The following table summarises calculated elastic constant C33 and band gap for 7 crystals of space group I-4m2, obtained with PBEsol in GPAW.

| crystal | C33 (GPa) | band gap (eV) |
|---|---|---|
| In3As2N | 90.5 | 0.00 |
| AlGa2Bi3 | 62.4 | 0.00 |
| RbZrFeAs2 | 40.2 | 0.00 |
| In3SbAs2 | 72.6 | 0.00 |
| Si2PbC3 | 278.8 | 1.04 |
| Si2SnC3 | 310.5 | 1.04 |
| Si2GeC3 | 368.7 | 1.32 |

Among all entries, the highest elastic constant C33 is found for Si2GeC3 and the lowest elastic constant C33 for RbZrFeAs2, with values of 368.7 GPa and 40.2 GPa respectively. The elastic constant C33 and the band gap broadly rise together. Where the elastic constant C33 is higher, the band gap is usually larger too. Taking the 3 crystals that contain carbon as one group, their mean elastic constant C33 comes to 319.3 GPa, against 66.4 GPa for all other crystals in the table. The elastic constant C33 decreases monotonically along Si2GeC3 368.7 GPa, Si2SnC3 310.5 GPa, Si2PbC3 278.8 GPa, in which one element is replaced by the next heavier member of its group.

With PBEsol, calculated band gaps tend to come out smaller than measured band gaps.